We calculated the maximum zone-centre phonon frequency without LO shift, formation energy, minimum optical phonon frequency and volume per atom of 9 crystals of space group C2/m with SevenNet-l3i5+D3(BJ). The runs were done in SevenNet. The table shows the results.

| crystal | max. phonon at Γ, no LO shift (cm⁻¹) | formation energy (eV/atom) | min. optical phonon at Γ (cm⁻¹) | volume per atom (Å³) |
|---|---|---|---|---|
| NaLiAl2O4 | 686.6 | -2.725 | 205.91 | 8.82 |
| CaMgH4O4 | 3749.2 | -1.845 | -335.82 | 9.31 |
| Al4GeO8 | 874.1 | -2.770 | 162.29 | 10.02 |
| YAlN2 | 664.9 | -1.416 | -46.38 | 11.72 |
| YGaN2 | 622.8 | -0.969 | -138.71 | 12.22 |
| YSc2In3N6 | 588.6 | -0.938 | 109.81 | 12.58 |
| YInN2 | 540.6 | -0.883 | 114.36 | 13.60 |
| AgSO3F | 1197.4 | -1.206 | 17.02 | 14.60 |
| Hf2SnS6 | 330.8 | -1.305 | 53.02 | 21.88 |

The largest value of the formation energy is -0.883 eV/atom, for YInN2. The smallest is -2.770 eV/atom, for Al4GeO8. The formation energy and the volume per atom tend to rise together. A higher formation energy mostly goes with a larger volume per atom. The tendency does not hold for YSc2In3N6 and Hf2SnS6. The formation energy of YSc2In3N6 is higher (-0.938 eV/atom, against -1.305 eV/atom for Hf2SnS6). Its volume per atom is smaller (12.58 Å³, against 21.88 Å³). Look at the sign of each phonon frequency. A negative sign marks an imaginary frequency, and the structure is then not stable in this form. Whether all of these crystals can be made is not settled by these calculations. Some are only on paper.